## Computed density of states near the Fermi level, density and lattice parameter a for a set of crystals of space group Fm-3m that contain copper

The density of states near the Fermi level, density and lattice parameter a in this table belong to 7 crystals of space group Fm-3m that contain copper and result from calculations with AM05 in VASP.

| crystal | DOS within 0.2 eV of the Fermi level (states/eV per atom) | density (g/cm³) | a (Å) |
|---|---|---|---|
| CuPt7 | 1.163 | 20.46 | 7.74 |
| Cu7Rh | 0.459 | 9.73 | 7.21 |
| NiCu7 | 0.330 | 9.35 | 7.10 |
| Cu7Au | 0.304 | 10.96 | 7.30 |
| Cu7Pd | 0.289 | 9.69 | 7.23 |
| AlCu3 | 0.264 | 7.52 | 5.77 |
| AlCu7 | 0.262 | 8.37 | 7.21 |

You can see a tendency for the lattice parameter a to be larger where the density is higher. Compare Cu7Rh and Cu7Pd: the density is 9.73 g/cm³ for Cu7Rh and 9.69 g/cm³ for Cu7Pd, while the lattice parameter a is 7.21 Å and 7.23 Å. So Cu7Rh has the higher density but a smaller lattice parameter a. The lattice parameter a is largest for CuPt7, at 7.74 Å, and smallest for AlCu3, at 5.77 Å.